### Table of mean nearest-neighbour distance and formation energy, crystals of space group P3m1

Calculation setup: PBE+D3(BJ), code VASP 6.6.1. The table gives mean nearest-neighbour distance and formation energy for 9 crystals of space group P3m1. Mean atomic mass is fixed by composition and is listed for reference, not as a result.

<table>
<tr><th>crystal</th><th>mean nearest-neighbour distance (Å)</th><th>formation energy (eV/atom)</th><th>mean atomic mass (u)</th></tr>
<tr><td>GaIn3Te4</td><td>2.76</td><td>-0.262</td><td>115.6</td></tr>
<tr><td>InAuAsI</td><td>2.72</td><td>-0.036</td><td>128.4</td></tr>
<tr><td>Zr4Te3Se3S2</td><td>2.70</td><td>-1.109</td><td>87.4</td></tr>
<tr><td>WTeSe</td><td>2.62</td><td>-0.283</td><td>130.1</td></tr>
<tr><td>V3WTeSe7</td><td>2.51</td><td>-0.600</td><td>84.8</td></tr>
<tr><td>W2Se3S</td><td>2.49</td><td>-0.646</td><td>106.1</td></tr>
<tr><td>Cu2SbBr</td><td>2.46</td><td>0.036</td><td>82.2</td></tr>
<tr><td>TiW3SeS7</td><td>2.42</td><td>-0.969</td><td>75.2</td></tr>
<tr><td>TaSbC2</td><td>2.11</td><td>0.610</td><td>81.7</td></tr>
</table>

In most cases, the crystal with the higher mean atomic mass also has the larger mean nearest-neighbour distance. WTeSe and GaIn3Te4 do not fit the tendency. The mean atomic mass of WTeSe is higher (130.1 u against 115.6 u), while its mean nearest-neighbour distance is smaller (2.62 Å against 2.76 Å). Mean nearest-neighbour distance ranges from 2.11 Å for TaSbC2 to 2.76 Å for GaIn3Te4. Calculations of this kind don't show whether all of these crystals can be made. Some of them exist only on paper.